Calculated values of degree of spin polarisation near the Fermi level, density of states near the Fermi level and net spin moment per atom across crystals of two elements

Using PBEsol as implemented in SIESTA, we computed the degree of spin polarisation near the Fermi level, density of states near the Fermi level and net spin moment per atom of 8 crystals of two elements. The table below summarizes these values. All structures had previously been relaxed with PBE, a different method from the one used for the properties. The mean atomic mass in the table is not a calculated result, but follows directly from the chemical formula.

```
crystal              degree of spin polarisation (%)  DOS within 0.2 eV of the Fermi level (states/eV per atom)  mean atomic mass (u)  net moment per atom (μB)
Co2Mo (cubic Laves)                            30.87                                                        1.6                    71                     0.541
Co2Pd (P6_3/mmc)                               78.57                                                        1.2                    75                     1.352
Mn3Fe2 (I4/mmm)                                48.17                                                        1.2                    55                     1.423
Co2Au3 (R-3m)                                  75.53                                                        1.2                   142                     0.740
FeCo2 (CdI2 type)                              67.59                                                        1.0                    58                     1.965
Co2Pd (CdI2 type)                              62.30                                                        0.9                    75                     1.268
Co3Cu2 (P3m1)                                  59.42                                                        0.8                    61                     0.957
TiAu3 (I4/mmm)                                  7.40                                                        0.8                   160                     0.067
```

There is a broad tendency for the mean atomic mass to be lower in crystals whose net spin moment per atom is larger. The trend does not hold for Co2Pd (P6_3/mmc) and Co3Cu2. Although the net spin moment per atom of Co2Pd (P6_3/mmc), 1.352 μB, is larger than that of Co3Cu2, 0.957 μB, its mean atomic mass is higher, at 75 u against 61 u.